**Calculated bulk modulus and Poisson's ratio for crystals that contain zirconium**

The table below gives bulk modulus and Poisson's ratio for 18 crystals that contain zirconium, all calculated with PET-OMat-S using UPET.

\begin{tabular}{lrrr}
\hline
crystal & structure & bulk modulus (GPa) & Poisson's ratio \\
\hline
Zr7HfC6N2 & C2/m & 222.18 & 0.2065 \\
ScZr2N3 & Immm & 222.33 & 0.2245 \\
Zr6TeSe5 & P-62m & 113.47 & 0.2297 \\
Zr5C2N3 & C2/m & 232.24 & 0.2307 \\
ZrTi2CN2 & P3m1 & 248.48 & 0.2407 \\
ZrTiN & Pmn2\_1 & 178.04 & 0.2505 \\
Zr3HfN4 & P-6m2 & 234.26 & 0.2508 \\
ZrTi3Co4Sb4 & P-43m & 132.77 & 0.2637 \\
Zr3HfTiN5 & Imm2 & 242.03 & 0.2665 \\
Zr4Hf3N7 & C2/m & 242.96 & 0.2705 \\
Zr2Hf3N5 & I4/mmm & 247.43 & 0.2732 \\
ZrVN2 & Pmmn & 244.06 & 0.2732 \\
Zr2TiCrN4 & P2/m & 221.93 & 0.2746 \\
ZrHf2W3N6 & P-6 & 277.57 & 0.2767 \\
ZrPtSi2 & Pmma & 130.35 & 0.3098 \\
ErZrC4 & Pmmm & 158.20 & 0.3590 \\
ZrO2 & I4\_1/amd & 172.24 & 0.3836 \\
ZrSiGe2 & P3m1 & 76.60 & 0.3903 \\
\hline
\end{tabular}

Of all entries, ZrHf2W3N6 has the highest bulk modulus, at 277.57 GPa, and ZrSiGe2 has the lowest, at 76.60 GPa. Knowing the bulk modulus of a crystal here tells you little about its Poisson's ratio. Mean bulk modulus: 234.46 GPa for the 12 crystals that contain nitrogen, 130.60 GPa for all others.